Below are 11 crystals that contain silicon. The columns give their band gaps. These values come from HSE06 calculations in VASP. All structures had been relaxed with PBEsol before this step. The column for mean atomic mass needs no calculation. It follows directly from the formula.

```
crystal	structure	mean atomic mass (u)	band gap (eV)
Si3Sn	P3m1	50.74	0.56
ZnSiCS	P3m1	34.38	2.35
Si3Sn	P-4m2	50.74	0.71
Si6GeSnO16	C2/m	25.66	5.47
SiSnS4	C2	45.84	2.75
ZrSiGeSnO8	Pm	36.55	3.62
GaCuSi2O6	C2/c	28.54	3.75
Si20Ge2SnPb	P1	43.04	0.73
Si3Ge	Fmm2	39.22	0.69
HfSi4GeN8	I-4	33.97	3.86
Li4SiO4	Cmcm	13.32	7.30
```

- The band gap ranges from 0.56 eV to 7.30 eV. The low end is Si3Sn (P3m1). The high end is Li4SiO4.
- Crystals with a higher mean atomic mass mostly have a smaller band gap. This is a tendency, not a strict rule.
- SiSnS4 and Si3Ge go against this tendency. SiSnS4 has the higher mean atomic mass, 45.84 u against 39.22 u. Yet its band gap is larger, 2.75 eV against 0.69 eV.
- Split the table by whether the crystals contain oxygen. The 4 that do have a mean band gap of 5.04 eV. The rest have 1.66 eV.

Not all of these crystals are known to be makeable. Calculations like these cannot decide that. Some exist only on paper.